Crystals that contain germanium: bulk modulus, mean nearest-neighbour distance and elastic constant C13

We run UPET 0.3.1 with PET-OMat-S on 16 crystals that contain germanium and report their calculated bulk modulus, mean nearest-neighbour distance and elastic constant C13 in the table.

| crystal | bulk modulus (GPa) | mean nearest-neighbour distance (Å) | C13 (GPa) |
|---|---|---|---|
| Hf2Ge2PI (P4mm) | 81 | 2.7511 | 66 |
| Co3NiSi3Ge (R3) | 190 | 2.3277 | 126 |
| Co2NiSiGe (P3m1) | 184 | 2.3508 | 95 |
| GeO2 (P3_221) | 38 | 1.7658 | 23 |
| Hf2SiGeSe2 (P-4m2) | 99 | 2.7132 | 67 |
| Ti3Nb3SiGe2 (P-62m) | 160 | 2.6127 | 117 |
| PtIrSiGe (P4mm) | 183 | 2.4872 | 137 |
| CoNiPd2Ge2 (P-6m2) | 170 | 2.4946 | 122 |
| NiMoGe4 (R-3m) | 114 | 2.5002 | 89 |
| Nb3Co3SiGe2 (P-62m) | 188 | 2.4670 | 156 |
| CaSiGe (R3m) | 53 | 2.6994 | 22 |
| Hf2SiGeO8 (I-4m2) | 209 | 1.7714 | 140 |
| NaGe2 (CdI2 type) | 29 | 2.7352 | 14 |
| Nb3Co3Si2Ge (P-6) | 194 | 2.4601 | 159 |
| IrRu3Ge4 (R3) | 160 | 2.4636 | 103 |
| GePb3Se4 (P4/mmm) | 49 | 2.9642 | 14 |

Of all entries, Hf2SiGeO8 has the highest bulk modulus, at 209 GPa, and NaGe2 has the lowest, at 29 GPa. Where the bulk modulus is higher, the elastic constant C13 is usually higher too. Co2NiSiGe and Ti3Nb3SiGe2 run against this tendency: Co2NiSiGe has the higher bulk modulus of the two (184 GPa against 160 GPa), yet its elastic constant C13, 95 GPa, is lower than that of Ti3Nb3SiGe2, 117 GPa. For the 5 crystals that contain cobalt, the mean bulk modulus is 185 GPa, while the remaining crystals average 107 GPa.